Here are ionisation energy and minimum direct gap for 6 films with (100) faces. The calculations used HSE06+D3(BJ) and were carried out in the unnamed plane-wave code. Geometries were taken from a PBEsol relaxation done beforehand.

| crystal | crystal structure | film | ionisation energy (eV) | minimum direct gap (eV) |
|---|---|---|---|---|
| ZrTiO4(100) | Pmn2_1 | 7.8 Å | 8.404 | 5.52 |
| BiVO4(100) | P4/nbm | 11.2 Å | 7.793 | 2.80 |
| TiCdCu2S4(100) | I-42m | 13.6 Å | 6.944 | 1.52 |
| Zr4P4C(100) | I4/mmm | 9.2 Å | 4.540 | 0.21 |
| Sc5AlN6(100) | C2/m | 13.2 Å | 3.816 | 1.12 |
| Sc4InN5(100) | C2/m | 18.4 Å | 3.633 | 1.11 |

The minimum direct gap ranges from 0.21 eV for Zr4P4C(100) to 5.52 eV for ZrTiO4(100). Crystals with a larger minimum direct gap mostly have a higher ionisation energy as well. Sc5AlN6(100) and Zr4P4C(100) are one exception to this. The minimum direct gap of Sc5AlN6(100) is larger (1.12 eV against 0.21 eV). Its ionisation energy is lower (3.816 eV against 4.540 eV).